### Summary of lattice parameter a, shear modulus and density across crystals of the Cu3Au type that contain indium

For 6 crystals of the Cu3Au type that contain indium, the table lists lattice parameter a, shear modulus and density. These are calculated values, obtained with SevenNet-0 in SevenNet 0.13.0. I worked out the mean atomic mass from each formula, so it isn't a product of the calculations.

```
crystal,a (Å),shear modulus (GPa),density (g/cm³),mean atomic mass (u)
Mg3In,4.5038,7.0,3.4,47
ScIn3,4.5409,7.4,6.9,97
Li3In,4.2067,8.2,3.0,34
YIn3,4.6551,11.6,7.1,108
InAg3,4.2382,11.8,9.6,110
InPt3,4.0534,38.4,17.5,175
```

The table suggests that the mean atomic mass tends to be higher in crystals whose shear modulus is higher, at least as a rule. Li3In has a higher shear modulus than Mg3In (8.2 GPa against 7.0 GPa), but its mean atomic mass, 34 u, is lower than that of Mg3In, 47 u. The shear modulus is highest for InPt3, at 38.4 GPa, and lowest for Mg3In, at 7.0 GPa.